Formation energy, lattice parameter a and Fermi velocity for a set of crystals of space group F-43m that contain gold

Below you will find 12 crystals of space group F-43m that contain gold with their formation energy, lattice parameter a and Fermi velocity, all of them computed with PBE in VASP.

| crystal | formation energy (eV/atom) | a (Å) | mean Fermi velocity (×10⁵ m/s) |
|---|---|---|---|
| AlNiCuAu | -0.2324 | 6.04 | 7.899 |
| TiCu2Au | -0.1611 | 6.17 | 3.163 |
| InCu2Au | -0.0073 | 6.37 | 12.637 |
| NiAgAu2 | 0.1194 | 6.38 | 5.424 |
| CoAuPtSn | 0.0677 | 6.44 | 3.393 |
| CuAgAuSn | 0.0343 | 6.62 | 10.444 |
| CaLiAlAu | -0.4017 | 6.72 | 5.141 |
| InAuPtSn | -0.1368 | 6.87 | 8.585 |
| AgAu2Bi | 0.0940 | 6.96 | 9.986 |
| YMgCdAu | -0.5513 | 7.05 | 6.360 |
| LaMgAlAu | -0.4937 | 7.19 | 6.707 |
| AuHg2Bi | 0.1620 | 7.34 | 7.693 |

The Fermi velocity ranges from 3.163 ×10⁵ m/s for TiCu2Au to 12.637 ×10⁵ m/s for InCu2Au. I don't see a clear connection between the Fermi velocity and the formation energy in these results.